### Work function and density of states near the Fermi level, computed for films with (100) faces that contain germanium

The table below lists work function and density of states near the Fermi level for 6 films with (100) faces that contain germanium, all calculated with vdW-DF3-opt2 in Quantum ESPRESSO. All structures were first relaxed with PBEsol.

```
crystal                               film  work function (eV)  DOS within 0.2 eV of the Fermi level (states/eV per atom)
Hf5Si2Ge3Te5(100)  10 Å, Si at the surface                4.63                                                       0.35
HfGeTe(100)        10 Å, Ge at the surface                4.60                                                       0.33
Hf5Ge3Pb2Te5(100)  10 Å, Pb at the surface                4.43                                                       0.36
BaMgCdGe2(100)      9 Å, Cd at the surface                3.60                                                       0.40
BaMgAlGe2(100)      9 Å, Al at the surface                3.51                                                       0.47
BaMg2Ge2(100)       9 Å, Mg at the surface                3.37                                                       0.31
```

In this set the work function is largest for Hf5Si2Ge3Te5(100) (4.63 eV) and smallest for BaMg2Ge2(100) (3.37 eV). In this set, the density of states near the Fermi level does not follow the work function in any recognizable way. Split by whether they contain tellurium, the crystals give mean work functions of 4.55 eV for the 3 that do and 3.49 eV for the others.